### Results for films with (10-10) faces: ionisation energy, electron affinity and band gap

The table lists the ionisation energy, electron affinity and band gap of 6 films with (10-10) faces, calculated with PBE in GPAW.

```
crystal,crystal structure,film,ionisation energy (eV),electron affinity (eV),band gap (eV)
MgTe(10-10),P6_3mc,4.0 Å,5.77,3.0,2.7
CdSe(10-10),wurtzite,7.6 Å,5.72,4.4,1.3
AlN(10-10),wurtzite,10.9 Å,5.63,3.0,2.6
Zn3Se2O(10-10),–,"10 Å, O at the surface",5.47,4.6,0.9
SiGe(10-10),R-3m,"3.4 Å, H-capped",5.23,3.0,2.3
AlIn5N6(10-10),P31m,5.3 Å,4.99,4.7,0.3
```

Crystals with a larger electron affinity tend to have a smaller band gap. MgTe(10-10) marks the upper end of the band gap range with 2.7 eV, and AlIn5N6(10-10) the lower end with 0.3 eV.